**Films with (001) faces: calculated work function and surface energy**

Calculated values of the work function and surface energy are reported here for 8 films with (001) faces. All calculations were carried out in VASP 6.6.1 at the PBEsol level.

```
crystal,crystal structure,film,work function (eV),surface energy (J/m²)
Au(001),fcc,16.3 Å,5.22,1.16
WMo2(001),Fmmm,6.6 Å,4.76,3.23
Ga3Os(001),P4_2/mnm,13.5 Å,4.64,2.10
Ni2Pt(001),Immm,3.9 Å,4.49,2.32
MnCu2Sn(001),Cmcm,6.5 Å,4.46,1.20
BaNi2As2(001),C2/m,3.9 Å,4.44,0.77
TaGaAs(001),C2,4.5 Å,3.97,1.49
Ti2MoSi6(001),C222,19.4 Å,3.76,2.20
```

The largest work function in the table is found for Au(001) (5.22 eV), the smallest for Ti2MoSi6(001) (3.76 eV). No consistent trend of the surface energy with the work function could be identified in the table. A clear difference in surface energy is found between Ni2Pt(001) (2.32 J/m²) and BaNi2As2(001) (0.77 J/m²), despite a nearly identical work function of 4.49 eV and 4.44 eV.